The table below lists the calculated lattice parameter a, density and minimum direct gap of 8 crystals with the zinc-blende structure, obtained with PBE+U in VASP. The mean atomic mass is not a calculated result: it follows directly from the formula.

| crystal | a (Å) | density (g/cm³) | mean atomic mass (u) | minimum direct gap (eV) |
|---|---|---|---|---|
| CuCl | 5.456 | 4.050 | 49 | 2.070 |
| ZnSe | 5.701 | 5.175 | 72 | 1.484 |
| CuBr | 5.760 | 4.985 | 72 | 1.806 |
| MgSe | 5.992 | 3.188 | 52 | 2.541 |
| CuI | 6.133 | 5.484 | 95 | 2.120 |
| ZnTe | 6.160 | 5.483 | 96 | 1.323 |
| CdSe | 6.202 | 5.329 | 96 | 0.487 |
| PbSe | 6.893 | 5.803 | 143 | 1.170 |

If the rows are compared pairwise, the one with the higher mean atomic mass usually also has the higher density. Against the tendency, CdSe combines a higher mean atomic mass than CuI (96 u against 95 u) with a density that is lower (5.329 g/cm³ against 5.484 g/cm³).

Going down a group for a single element gives the series CuCl 4.050 g/cm³, CuBr 4.985 g/cm³, CuI 5.484 g/cm³, along which the density increases at every step. At the top of the range stands PbSe, with a density of 5.803 g/cm³. At the bottom stands MgSe, with 3.188 g/cm³.